# Screening crystals that contain tin by densities of states near the Fermi level

The table below lists the densities of states near the Fermi level of 10 crystals that contain tin, calculated with r2SCAN in VASP. The crystal structures used here had been relaxed beforehand with PBEsol. Keep in mind that the mean atomic mass is taken from the formula and is not an output of the calculations.

\begin{tabular}{lrrr}
\hline
crystal & structure & DOS within 0.2 eV of the Fermi level (states/eV per atom) & mean atomic mass (u) \\
\hline
Si3Sn2Pb3 & P3m1 & 0.1 & 117.91 \\
HfSnSe4 & Cmmm & 0.1 & 102.18 \\
GeSn2Pb3 & Imm2 & 0.2 & 155.27 \\
CuAg2Sn & Pmn2\_1 & 0.2 & 99.50 \\
CuSn & R-3m & 0.3 & 91.13 \\
Sn2P & I4\_1/amd & 0.3 & 89.46 \\
LuZnSn & half-Heusler & 0.4 & 119.69 \\
V3GeSnC3 & Pmm2 & 0.5 & 47.52 \\
Ni2CuSn & Heusler & 0.5 & 74.91 \\
Ti2SiSn & Pmmm & 0.6 & 60.63 \\
\hline
\end{tabular}

Si3Sn2Pb3 and LuZnSn have nearly the same mean atomic mass (117.91 u and 119.69 u), but their density of states near the Fermi level differs clearly: 0.1 states/eV per atom against 0.4 states/eV per atom. There is a general trend for the density of states near the Fermi level to fall as the mean atomic mass rises, although it does not hold for every crystal.

LuZnSn goes against the trend when set beside CuAg2Sn. Its mean atomic mass is higher, 119.69 u against 99.50 u, while its density of states near the Fermi level is higher, 0.4 states/eV per atom against 0.2 states/eV per atom. Likewise, GeSn2Pb3 has a higher mean atomic mass than Si3Sn2Pb3 (155.27 u and 117.91 u), and yet the density of states near the Fermi level is higher for GeSn2Pb3, with 0.2 states/eV per atom as opposed to 0.1 states/eV per atom for Si3Sn2Pb3.